Point defects in crystals that contain cadmium compared by density of states near the Fermi level and change in volume per atom

Values: density of states near the Fermi level and change in volume per atom of 6 point defects in crystals that contain cadmium, obtained from PBEsol calculations run in the unnamed code.

| crystal | crystal structure | defect | DOS within 0.4 eV of the Fermi level (states/eV per atom) | change in volume (%) |
|---|---|---|---|---|
| LaCd2Ru2B | P4/mmm | Ir-doped, cell of 24 atoms | 0.6 | 0.05 |
| CdCu2SnTe2Se2 | Fmm2 | Zn-doped, cell of 32 atoms | 0.2 | 1.46 |
| CdSe | rock salt | Mg-doped, cell of 54 atoms | 0.3 | -0.28 |
| CdSnSb2 | R3m | Bi-doped, cell of 28 atoms | 0.3 | 0.88 |
| Th8Cd3Cu | P422 | Ga-doped, cell of 24 atoms | 1.2 | -0.87 |
| CdO | rock salt | 6.25% As | 0.2 | 4.32 |

In most pairs of crystals, the one with the higher density of states near the Fermi level has the smaller change in volume per atom. Compare Ir-doped LaCd2Ru2B and Mg-doped CdSe: the density of states near the Fermi level is 0.6 states/eV per atom against 0.3 states/eV per atom, so higher for Ir-doped LaCd2Ru2B, but the change in volume per atom of Ir-doped LaCd2Ru2B, 0.05 %, is larger than the -0.28 % of Mg-doped CdSe.